# Formation energy, density and volume per atom of crystals that contain niobium

The table below lists formation energy, density and volume per atom for 9 crystals that contain niobium, all calculated with PET-OMAD-S in UPET.

```json
[
  {"crystal": "TaNbAl6", "structure": "P4/mmm", "formation energy (eV/atom)": -0.3653, "density (g/cm³)": 5.8, "volume per atom (Å³)": 15.617},
  {"crystal": "Ta2Nb2CN3", "structure": "I4/mmm", "formation energy (eV/atom)": -1.0475, "density (g/cm³)": 11.7, "volume per atom (Å³)": 10.635},
  {"crystal": "ScNbSe3", "structure": "R-3", "formation energy (eV/atom)": -1.2187, "density (g/cm³)": 5.8, "volume per atom (Å³)": 21.585},
  {"crystal": "Nb3V", "structure": "Fm-3m", "formation energy (eV/atom)": 0.0468, "density (g/cm³)": 8.3, "volume per atom (Å³)": 16.448},
  {"crystal": "ZrNb2PdSi4", "structure": "Pm", "formation energy (eV/atom)": -0.6252, "density (g/cm³)": 6.7, "volume per atom (Å³)": 15.466},
  {"crystal": "Ti2NbRu3", "structure": "P4/mmm", "formation energy (eV/atom)": -0.5639, "density (g/cm³)": 9.4, "volume per atom (Å³)": 14.548},
  {"crystal": "NbRuN2", "structure": "Pmm2", "formation energy (eV/atom)": -0.3874, "density (g/cm³)": 8.6, "volume per atom (Å³)": 10.743},
  {"crystal": "Zr3NbN4", "structure": "P-6m2", "formation energy (eV/atom)": -1.7874, "density (g/cm³)": 7.7, "volume per atom (Å³)": 11.377},
  {"crystal": "Ti2Nb5", "structure": "C2/m", "formation energy (eV/atom)": 0.0193, "density (g/cm³)": 7.7, "volume per atom (Å³)": 17.166}
]
```

Of all entries, ScNbSe3 shows the largest volume per atom, 21.585 Å³, and Ta2Nb2CN3 the smallest, 10.635 Å³. There is a tendency for volume per atom and density to move in opposite directions: where the volume per atom is larger, the density is usually lower. An exception shows up with Nb3V, whose volume per atom of 16.448 Å³ is larger than that of ZrNb2PdSi4 (15.466 Å³). Its density, 8.3 g/cm³, is nonetheless higher than the 6.7 g/cm³ of ZrNb2PdSi4. Density is mean atomic mass over volume per atom. For Nb3V the mass is 82 u, for ZrNb2PdSi4 it is 62 u, and this gap is large enough that Nb3V is the denser crystal despite its larger volume per atom. With volume per atom values of 10.635 Å³ and 10.743 Å³, Ta2Nb2CN3 and NbRuN2 are nearly matched, whereas their density comes out at 11.7 g/cm³ and 8.6 g/cm³.